**Crystals that contain magnesium: volume per atom, density and Fermi velocity**

Below are volume per atom, density and Fermi velocity for 17 crystals that contain magnesium. These are calculated values, obtained with PBEsol in VASP.

```
crystal    structure  volume per atom (Å³)  density (g/cm³)  mean Fermi velocity (×10⁵ m/s)
MgZnAgSi       F-43m                  16.4             5.70                           9.335
Mg2Co      CdI2 type                  16.5             3.60                           3.301
MgGaNi2      Heusler                  12.5             7.05                           5.452
MgBi         WC type                  26.7             7.25                          10.138
Mg2Pb      CdI2 type                  24.9             5.69                          10.405
MgBi       NiAs type                  27.5             7.04                           7.165
Mg3Mn     Cu3Au type                  19.2             2.77                           4.651
MgZn2Cu      Heusler                  14.2             6.39                          12.367
MgCd       CsCl type                  20.6             5.51                          12.470
MgCdTeSe      P4/mmm                  24.2             5.89                           5.546
MgZn2Pd      Heusler                  14.7             7.37                          11.781
MgIr2Ge      Heusler                  14.1            14.22                           3.136
BaMg2Pb       P4/mmm                  31.1             5.24                           5.136
MgNiTe2        P-4m2                  27.4             5.12                           4.132
MgZn       CsCl type                  17.3             4.31                          12.909
MgNb3     Cu3Au type                  17.8             7.07                           3.422
MgSi2           R-3m                  19.0             2.35                           7.904
```

We find no clear trend of the Fermi velocity with the density in this set.